Films that contain aluminium: ionisation energy and band gap

The ionisation energy and band gap given here for 15 films that contain aluminium are computed values. They come from revPBE+D3(BJ) calculations carried out with CP2K. All calculations start from structures that PBEsol had already relaxed.

```
crystal	crystal structure	film	ionisation energy (eV)	band gap (eV)
AlInBAs3(100)	Imm2	3.8 Å	4.4	0.6
Al2Ga2InAs5(100)	I-4m2	8.1 Å	4.8	1.0
AlIn2BN4(100)	I-4	11.4 Å	4.9	0.4
AlGaSbP(11-20)	R3m	8.2 Å	5.0	1.0
AlCuTe2(11-20)	P3m1	8.5 Å	5.1	0.9
GaAlAs2(11-20)	R3m	10.1 Å	5.1	0.8
Al5SbAs4(11-20)	R3m	8.2 Å	5.2	1.0
AlGaBP3(010)	Imm2	3.6 Å	5.2	1.3
AlIn4Sb2P3(010)	Cm	4.3 Å	5.2	1.6
AlGa2In2P5(11-20)	R3m	7.9 Å	5.4	1.4
GaAlP2(010)	Pmc2_1	6.7 Å	5.5	1.9
AlIn2Cu3O6(100)	C2/m	21.1 Å	5.6	0.2
La2AlGaO6(100)	I4/m	10.8 Å	6.1	3.4
AlP(110)	zinc blende	3.9 Å	6.1	2.3
Al2O3(0001)	R-3c	10.8 Å	6.6	5.0
```

Of all crystals listed, Al2O3(0001) has the highest ionisation energy (6.6 eV). AlInBAs3(100) has the lowest ionisation energy (4.4 eV). In this table, band gap and ionisation energy mostly rise together. A few crystals may depart from this. An example against the trend is Al2Ga2InAs5(100). Its band gap of 1.0 eV exceeds the 0.2 eV of AlIn2Cu3O6(100). Its ionisation energy of 4.8 eV is nonetheless lower than that of AlIn2Cu3O6(100), which is 5.6 eV.